The values in the table are computed ones: the band gaps of 12 crystals that contain indium, from r2SCAN runs in VASP 6.6.1. We did not relax the structures with the same method. They had been relaxed with PBE before these calculations. The mean atomic mass is included for reference and is simply worked out from the formula of each crystal. Calculations of this kind do not tell us whether all of these crystals can actually be made. Some of them exist only on paper.

```
crystal    structure  mean atomic mass (u)  band gap (eV)
ScAlIn2O6         R3                    40            3.3
Lu2GaInO6      P-6m2                    63            2.7
InCdS2Br        C2/m                    74            1.9
AlInCdO4         R3m                    45            1.4
Ga3InN4        P-6m2                    48            1.1
YSc6InN8        Cmmm                    37            0.8
AlIn3N4         Pmmm                    53            0.7
In2Ag3Sn2       C2/m                   113            0.0
InCu3AgBi      P-6m2                   104            0.0
InPd5P        P4/mmm                    97            0.0
InPb2N      P6_3/mmc                   136            0.0
In3SbAsN        P3m1                    93            0.0
```

If you compare two crystals from the table, the one with the larger band gap usually has the lower mean atomic mass. An example that breaks the trend is Lu2GaInO6, which has a larger band gap than YSc6InN8 (2.7 eV and 0.8 eV) but a mean atomic mass that is higher (63 u and 37 u). InCdS2Br and Ga3InN4 do not follow the tendency either. With 1.9 eV for InCdS2Br and 1.1 eV for Ga3InN4, the band gap is larger for InCdS2Br, while the mean atomic mass is higher for InCdS2Br, at 74 u against 48 u.